**Computed shear modulus, volume per atom and transverse speed of sound for crystals of space group F-43m**

The table lists the shear modulus, volume per atom and transverse speed of sound of 6 crystals of space group F-43m, calculated with LDA in the unnamed code.

<table>
<tr><th>crystal</th><th>shear modulus (GPa)</th><th>volume per atom (Å³)</th><th>transverse speed of sound (km/s)</th></tr>
<tr><td>MnCoRhGe</td><td>78.97</td><td>12.14</td><td>2.8</td></tr>
<tr><td>MgZnAl4O8</td><td>106.91</td><td>9.19</td><td>5.0</td></tr>
<tr><td>Si7Ge8Sn</td><td>54.35</td><td>21.56</td><td>3.5</td></tr>
<tr><td>Si7SnC8</td><td>168.81</td><td>10.76</td><td>6.5</td></tr>
<tr><td>TiNi5</td><td>113.19</td><td>10.95</td><td>3.6</td></tr>
<tr><td>MgZnIn4O8</td><td>63.08</td><td>12.34</td><td>3.1</td></tr>
</table>

A larger volume per atom mostly goes with a lower transverse speed of sound in this table. Si7Ge8Sn and MnCoRhGe are one exception to this tendency: Si7Ge8Sn has the larger volume per atom (21.56 Å³ against 12.14 Å³), yet its transverse speed of sound is higher (3.5 km/s against 2.8 km/s). The values of transverse speed of sound span from 6.5 km/s for Si7SnC8 down to 2.8 km/s for MnCoRhGe. A similar volume per atom does not imply a similar transverse speed of sound: Si7SnC8 and TiNi5 have volumes per atom of 10.76 Å³ and 10.95 Å³ but transverse speeds of sound of 6.5 km/s and 3.6 km/s.